The table below lists the distance to the site's neighbours and substitution energy of 12 point defects in crystals that contain germanium. All values were calculated with MACE-MPA-0 in MACE.

```
crystal      crystal structure                             defect  mean distance to neighbours (Å)  substitution energy (eV)
WSiGe                     I4mm         Al-doped, cell of 27 atoms                           2.6835                      -0.6
Ge2Sn3C                   P3m1         Al-doped, cell of 24 atoms                           2.4531                      -0.1
Ru2SiGe                   P2_1         Rh-doped, cell of 32 atoms                           2.7577                      -0.5
CuAgHgGeTe4                I-4         Ga-doped, cell of 40 atoms                           2.7409                      -0.2
Si2GeN4                 P2_1/m         Al-doped, cell of 28 atoms                           1.8442                      -1.7
Ge3C                       R3m         Sb-doped, cell of 48 atoms                           2.3553                       0.6
Ge                     diamond          B-doped, cell of 32 atoms                           2.1442                       1.1
TiGeO3                       –  Al-doped, sheet, cell of 30 atoms                           1.8076                      -2.5
SiGe2C                    P3m1         Sb-doped, cell of 36 atoms                           2.1796                       0.7
SiGe               zinc blende         In-doped, cell of 54 atoms                           2.5886                       0.8
Zr2SiGeO8                  I-4         Hf-doped, cell of 24 atoms                           2.2215                      -0.5
Si3Ge2                    C2/m         Mg-doped, cell of 30 atoms                           2.5537                       1.2
```

Knowing the substitution energy of a crystal in this table says little about its distance to the site's neighbours. The distance to the site's neighbours ranges from 1.8076 Å for Al-doped TiGeO3 to 2.7577 Å for Rh-doped Ru2SiGe.